The table below lists the density and volume per atom of 9 crystals of four elements, all of which were calculated with PBEsol in VASP 6.6.1.

| crystal | structure | density (g/cm³) | volume per atom (Å³) |
|---|---|---|---|
| FeCo3Cu3Mo | P-4m2 | 9.54 | 11.303 |
| FeNiSbI | P3m1 | 8.49 | 17.751 |
| Nb4Zn3In6Si3 | Pmm2 | 8.01 | 17.376 |
| TaRuSn2O6 | Pmm2 | 7.99 | 12.784 |
| TiTaAl3Co | Amm2 | 6.98 | 14.618 |
| GaCd2AgO4 | I-4 | 6.53 | 14.832 |
| ZrPt2SnS8 | C2/m | 5.62 | 21.090 |
| AlGa3Sb3P | Pm | 4.96 | 26.473 |
| Al2Ga4SbAs5 | P3m1 | 4.83 | 23.752 |

The volume per atom ranges from 11.303 Å³ for FeCo3Cu3Mo up to 26.473 Å³ for AlGa3Sb3P. There is a general tendency for the density to be lower where the volume per atom is larger, even if not every crystal follows it. This tendency does not hold everywhere. FeNiSbI has a larger volume per atom than TiTaAl3Co (17.751 Å³ against 14.618 Å³), yet its density of 8.49 g/cm³ is higher than the 6.98 g/cm³ of TiTaAl3Co. The higher density of FeNiSbI compared with TiTaAl3Co comes despite its larger volume per atom. The explanation lies in the mean atomic mass, which is 90.8 u for FeNiSbI and 61.4 u for TiTaAl3Co, and because density is mass over volume per atom, the heavier atoms outweigh the extra room they occupy.